Using LDA in VASP, we obtained the density and volume per atom of 10 crystals that contain hydrogen. The table shows them. Mean atomic masses are taken from the formula alone.

| crystal | mean atomic mass (u) | density (g/cm³) | volume per atom (Å³) |
|---|---|---|---|
| LiH (NiAs type) | 3.97 | 0.9 | 7.55 |
| NaH (P6_3/mmc) | 12.00 | 1.3 | 15.26 |
| ZrH3 (ReO3 type) | 23.56 | 2.8 | 13.91 |
| TiH (P4_2/mmc) | 24.44 | 4.3 | 9.42 |
| TiH (NiAs type) | 24.44 | 4.7 | 8.72 |
| Na3SbH (Pm-3m) | 38.35 | 3.2 | 19.95 |
| TaVH4 (R-3m) | 39.32 | 9.7 | 6.74 |
| Ni2H (CdI2 type) | 39.46 | 8.9 | 7.35 |
| BaH2 (P6_3/mmc) | 46.45 | 4.9 | 15.88 |
| LuH2 (fluorite) | 59.00 | 9.9 | 9.93 |

In most cases, a higher mean atomic mass goes with a higher density. BaH2 and TaVH4 go against this trend. The mean atomic mass of BaH2 is higher (46.45 u against 39.32 u). Yet its density is lower: 4.9 g/cm³ against 9.7 g/cm³.

More space per atom makes BaH2 less dense than TaVH4. The volume per atom is 15.88 Å³ for BaH2 and 6.74 Å³ for TaVH4. This more than offsets the heavier atoms of BaH2. For density, LuH2 stands at the top with 9.9 g/cm³. LiH stands at the bottom with 0.9 g/cm³.